The following table gives the distance to the site's neighbours and change in volume per atom of 12 point defects in crystals that contain arsenic. The values are results of MACE-MPA-0 calculations carried out in MACE.

| crystal | crystal structure | defect | mean distance to neighbours (Å) | change in volume (%) |
|---|---|---|---|---|
| Al3In2AsP4 | Imm2 | Cd-doped, cell of 30 atoms | 2.603 | 0.114 |
| Al3Ga3SbAs5 | P3m1 | Sn-doped, cell of 48 atoms | 2.651 | 0.524 |
| In3AsP2 | P3m1 | 25% Ge | 2.661 | 1.828 |
| In5AsP4 | I-4m2 | 10% Cd | 2.624 | 0.089 |
| YAlAsP | Pmm2 | 25% Si | 2.359 | -1.482 |
| VCrAs2 | Pmc2_1 | 12.5% P | 2.567 | -2.024 |
| AlGaSbAs | Pmm2 | Hg-doped, cell of 32 atoms | 2.729 | 1.282 |
| BaRu2As2 | I4/mmm | Ga-doped, cell of 25 atoms | 2.488 | -0.227 |
| Ga7Sb6As | R3m | 16.7% Se | 2.613 | -0.925 |
| AlGa7As8 | Pm | N-doped, cell of 32 atoms | 2.078 | -3.626 |
| GaAlAs2 | R3m | P-doped, cell of 28 atoms | 2.392 | -0.928 |
| AlAs | NiAs type | Sn-doped, cell of 36 atoms | 2.773 | 1.798 |

The distance to the site's neighbours and the change in volume per atom broadly go together: crystals whose distance to the site's neighbours is larger mostly have a larger change in volume per atom. A departure from this is found for VCrAs2 with 12.5% P and P-doped GaAlAs2. Although the distance to the site's neighbours of VCrAs2 with 12.5% P is larger (2.567 Å versus 2.392 Å), its change in volume per atom is smaller (-2.024 % versus -0.928 %). No crystal in the table exceeds In3AsP2 with 25% Ge in change in volume per atom (1.828 %), and none falls below N-doped AlGa7As8 (-3.626 %).